This table collects calculated volume per atom, density and formation energy for 16 crystals that contain carbon. The method throughout is PET-OMat-S, and the program is UPET 0.3.1.

```
crystal	structure	volume per atom (Å³)	density (g/cm³)	formation energy (eV/atom)
Si4Ge4SnC	R3m	20.82	4.3	0.303
Si9C	R3m	18.37	2.4	0.181
Ga2CS	R3m	16.45	4.6	-0.050
Ti6AlGaC2	P4/mmm	14.51	4.7	-0.639
VSbC2	P6_3mc	14.32	5.7	0.791
ZrSi7Ge3C5	Pm	13.75	4.3	0.115
TiNb5Cr2C4	Pm	13.02	7.1	-0.397
Zr3C2N	P-31m	12.77	6.8	-1.077
Si3C2	C2/m	12.30	2.9	0.294
Zr2NbWC4	C2/m	11.85	8.9	-0.611
ZrTiC2	Pmmn	11.68	5.8	-0.828
ZrTi2C3	I4/mmm	11.26	5.5	-0.811
TaV5Si2C4	P-3m1	11.04	6.8	-0.562
Nb4VC2N3	P-6m2	10.87	7.5	-0.773
Fe6RuOsC8	R3	8.93	8.4	0.541
TiCr4C5	R-3m	8.77	6.0	-0.080
```

The highest density in the table belongs to Zr2NbWC4 (8.9 g/cm³). The lowest density belongs to Si9C (2.4 g/cm³). Broadly, the density moves against the volume per atom: a larger volume per atom mostly goes with a lower density. One exception is Zr2NbWC4. Its volume per atom is larger than that of TiCr4C5 (11.85 Å³ against 8.77 Å³), yet its density is higher (8.9 g/cm³ against 6.0 g/cm³). The higher density of Zr2NbWC4 compared with TiCr4C5, despite its larger volume per atom, comes from the mass of its atoms: on average they weigh 63.40 u, against 31.59 u for TiCr4C5. TiNb5Cr2C4 and ZrTi2C3 likewise go against the tendency. Of the two, TiNb5Cr2C4 has the larger volume per atom (13.02 Å³, compared with 11.26 Å³ for ZrTi2C3), and still its density of 7.1 g/cm³ is higher than the 5.5 g/cm³ of ZrTi2C3. For TiNb5Cr2C4, the larger volume per atom would by itself give a lower density than for ZrTi2C3. Its atoms, however, are heavier on average (55.37 u against 37.17 u), and this is what makes TiNb5Cr2C4 the denser of the two. Although the volume per atom of Zr2NbWC4 (11.85 Å³) is close to that of ZrTiC2 (11.68 Å³), their densities are well apart, at 8.9 g/cm³ and 5.8 g/cm³. For the 3 crystals that contain niobium, the mean density comes to 7.8 g/cm³. The remaining crystals give a mean of 5.2 g/cm³.